# Computed values of maximum atomic spin moment, lattice parameter a and band gap across crystals of space group R-3 that contain oxygen

The table below lists the maximum atomic spin moment, lattice parameter a and band gap of 10 crystals of space group R-3 that contain oxygen, calculated with PBE in the unnamed code. Measured band gaps are typically larger than those calculated with PBE. It should be borne in mind that these calculations do not show whether every crystal listed can be made. Some are known only as hypothetical structures.

```
crystal    max. spin moment of an atom (μB)   a (Å)  band gap (eV)
VMnB2O6                                3.88  4.6718            0.0
La2ScFeO6                              3.80  5.7257            0.5
HfFeO3                                 3.41  5.3782            0.0
MgCuO3                                 0.42  5.0650            0.0
TiNiO3                                 1.52  5.0628            1.0
La2AlFeO6                              3.79  5.5369            0.7
La2FeBiO6                              3.77  6.0529            0.2
IrMo3O8                                0.92  7.0547            0.0
HfNiO3                                 1.57  5.3414            1.4
CoSnO3                                 2.48  5.3485            0.0
```

Of the crystals in the table, VMnB2O6 has the largest maximum atomic spin moment at 3.88 μB, and MgCuO3 the smallest at 0.42 μB. No clear relation between the maximum atomic spin moment and the band gap can be seen in this table. Averaged over the 4 crystals that contain iron, the maximum atomic spin moment is 3.69 μB. For the others, the average is 1.80 μB.